For this exercise I calculated the mean nearest-neighbour distance, density and formation energy of 8 crystals of space group Fm-3m with SevenNet-l3i5, running SevenNet, and collected the results in the table below. Only the mean atomic mass is not a calculated result here. The formula determines it.

```
crystal,mean atomic mass (u),mean nearest-neighbour distance (Å),density (g/cm³),formation energy (eV/atom)
RbKZn2F6,37,2.251,4.269,-2.590
SrTi2PbO6,49,2.142,6.526,-2.716
Sr2HfTiO6,50,2.159,6.262,-3.249
Li2AgSbBr6,72,3.018,3.447,-0.742
ScTaPb2O6,74,2.191,8.853,-2.353
TaPb2SbO6,81,2.223,8.836,-1.623
ScTaPb2S6,83,2.639,5.827,-0.828
ScTaPb2Se6,111,2.773,6.737,-0.651
```

The formation energy ranges from -3.249 eV/atom for Sr2HfTiO6 up to -0.651 eV/atom for ScTaPb2Se6. As a rule, where the formation energy is higher, the mean nearest-neighbour distance is larger too. Not every pair fits. The mean nearest-neighbour distance of SrTi2PbO6 is smaller than that of Sr2HfTiO6 (2.142 Å against 2.159 Å), although the formation energy of SrTi2PbO6 is higher (-2.716 eV/atom against -3.249 eV/atom). Take the series ScTaPb2O6 -2.353 eV/atom, ScTaPb2S6 -0.828 eV/atom, ScTaPb2Se6 -0.651 eV/atom. One element goes down its group step by step, and each step raises the formation energy.